Calculated band gaps of crystals that contain arsenic

So far, 6 crystals that contain arsenic have been calculated with RPBE in VASP 6.6.1, and their band gaps are listed in the table. Relaxation of the structures had been done with r2SCAN before this step. Unlike the other columns, the mean atomic mass comes from the formula and not from the calculations.

```
crystal	mean atomic mass (u)	band gap (eV)
Ga2SbAs (R3m)	84.03	0.00
RbCa4AsO3 (P-6m2)	40.97	1.54
TaNb5As3P3 (Cm)	80.26	0.00
KCa4AsO3 (P-6m2)	35.81	1.47
CsCa4AsO3 (P-6m2)	46.24	1.66
Al3Ga3Sb2As4 (Cm)	69.44	0.74
```

With one element moving down its group, the band gap rises throughout: KCa4AsO3 1.47 eV, RbCa4AsO3 1.54 eV, CsCa4AsO3 1.66 eV. Where the band gap is larger, the mean atomic mass is usually lower.

Against this trend, CsCa4AsO3 has a larger band gap than KCa4AsO3 (1.66 eV and 1.47 eV), but its mean atomic mass of 46.24 u is higher than the 35.81 u of KCa4AsO3. For the rest of the table the mean band gap is 0.25 eV, whereas the 3 crystals that contain calcium average 1.56 eV.